Volume per atom and formation energy computed for crystals that contain vanadium

Listed below are the volume per atom and formation energy of 8 crystals that contain vanadium. All values were calculated with vdW-DF-C09 using SIESTA.

| crystal | volume per atom (Å³) | formation energy (eV/atom) |
|---|---|---|
| Ta3VO10 (Pm) | 13.381 | -2.8782 |
| V3MoO8 (Cm) | 11.330 | -2.5671 |
| VMoO5 (I4mm) | 16.352 | -2.1482 |
| VInO4 (Cmmm) | 11.387 | -2.0992 |
| V2CuHO6 (R3) | 9.133 | -1.9037 |
| V2AgHO6 (R3) | 10.535 | -1.8399 |
| NbVC (P3m1) | 12.330 | -0.5092 |
| VMoSe5 (I4mm) | 35.466 | 0.1232 |

Sorting by the formation energy does not bring the volume per atom into any recognisable order. Among the crystals listed, the volume per atom is largest for VMoSe5 at 35.466 Å³ and smallest for V2CuHO6 at 9.133 Å³.